We calculated the density and mean nearest-neighbour distance of 14 crystals that contain aluminium with PET-OMAD-S+D3(BJ), using UPET 0.3.1, and collect the results here. The column with the mean atomic mass needs no calculation, since it follows from the formula.

| crystal | structure | density (g/cm³) | mean nearest-neighbour distance (Å) | mean atomic mass (u) |
|---|---|---|---|---|
| AlBN2 | P-3m1 | 2.264 | 1.65 | 16.5 |
| K2Al2Se3S | P3m1 | 3.234 | 2.43 | 50.1 |
| Al2B2SbP3 | Amm2 | 3.597 | 2.12 | 36.3 |
| Al4TeSe2S | P3m1 | 3.702 | 2.45 | 53.2 |
| Y2Al3BN6 | Cm | 4.292 | 1.83 | 29.5 |
| Al3GaO6 | Cm | 4.306 | 1.81 | 24.7 |
| ScAlN2 | R-3m | 4.367 | 2.09 | 25.0 |
| Al2GaInAs3P | Pm | 4.520 | 2.41 | 61.8 |
| Al4In3As6N | R3m | 4.827 | 2.39 | 65.4 |
| Y2Sc4AlN7 | I4mm | 4.953 | 2.15 | 34.5 |
| ScAl6InN8 | R-3m | 5.012 | 2.05 | 27.1 |
| TaAlO4 | C2/m | 6.460 | 1.86 | 45.3 |
| YAlIn2N4 | R-3m | 7.151 | 2.24 | 50.2 |
| AlGaAg2O4 | C2/m | 7.396 | 2.05 | 47.1 |

In this table, Al4TeSe2S has the largest mean nearest-neighbour distance, at 2.45 Å, and AlBN2 the smallest, at 1.65 Å. If you sort the crystals by mean nearest-neighbour distance, the mean atomic mass mostly increases along with it, though a few crystals break the pattern. The trend does not hold for ScAlN2 and TaAlO4. With 2.09 Å against 1.86 Å, ScAlN2 has the larger mean nearest-neighbour distance, and still its mean atomic mass, at 25.0 u, is lower than that of TaAlO4, at 45.3 u.